# Calculated lattice parameter a, minimum direct gap and formation energy for crystals with the rock-salt structure

Here are 8 crystals with the rock-salt structure with their lattice parameter a, minimum direct gap and formation energy. These values come from PBE+D3(BJ) calculations run in CP2K.

| crystal | a (Å) | minimum direct gap (eV) | formation energy (eV/atom) |
|---|---|---|---|
| LiF | 4.0091 | 9.18 | −3.04 |
| NaF | 4.6492 | 6.25 | −2.79 |
| KF | 5.3529 | 6.14 | −2.82 |
| RbCl | 6.6259 | 4.89 | −2.14 |
| NaH | 4.7214 | 4.79 | −0.27 |
| RbH | 5.9464 | 2.91 | −0.24 |
| CsH | 6.3532 | 2.29 | −0.23 |
| BaO | 5.5562 | 2.01 | −2.61 |

There is a general tendency for the formation energy to be higher when the lattice parameter a is larger, but it is a tendency, not a strict rule. Compare RbCl with RbH. Although RbCl has the larger lattice parameter a, 6.6259 Å against 5.9464 Å, its formation energy of −2.14 eV/atom is lower than that of RbH, −0.24 eV/atom. The lattice parameter a ranges from 4.0091 Å for LiF up to 6.6259 Å for RbCl. With a lattice parameter a of 4.6492 Å for NaF and 4.7214 Å for NaH, the two are close in that respect, yet the formation energy is quite different (−2.79 eV/atom versus −0.27 eV/atom). If you take the 3 entries that contain fluorine, their lattice parameter a averages 4.6704 Å. For the others the average is 5.8406 Å.